Here we compare mean nearest-neighbour distance, lattice parameter b and density for 9 crystals of space group Pm that contain selenium. The values come from calculations with PBE+D3(BJ), run in VASP 6.6.1. The mean atomic mass is not a calculated result. It follows from the formula.

```
crystal        mean atomic mass (u)  mean nearest-neighbour distance (Å)  b (Å)  density (g/cm³)
Ta2Mo2TeSe7                   102.8                                 2.57   3.34            8.096
TaWSe2S2                       97.8                                 2.48   3.29            8.376
Al4In4Se5S3                    66.1                                 2.46   3.81            4.256
V2Mo2SeS7                      49.8                                 2.38   3.16            4.819
Bi2Sb2Te3Se2S                 123.4                                 2.87   4.18            6.894
ZrTiSe2S2                      60.2                                 2.49   3.56            4.716
Pt2TeSe2S                     118.0                                 2.49   3.79            9.589
TiSnSe2S2                      64.8                                 2.51   3.53            4.822
GaSb3Te4Se2                   110.3                                 2.82   4.10            6.470
```

Look at mean atomic mass and lattice parameter b side by side. A higher mean atomic mass usually comes with a larger lattice parameter b. Not every crystal fits. TaWSe2S2 has a higher mean atomic mass than ZrTiSe2S2 (97.8 u against 60.2 u), but a smaller lattice parameter b (3.29 Å against 3.56 Å). A mean lattice parameter b of 3.85 Å holds for the 4 crystals that contain tellurium. The remaining crystals average 3.47 Å.

Keep in mind one limit. These calculations cannot tell whether every crystal here can be made. Some of them exist only on paper.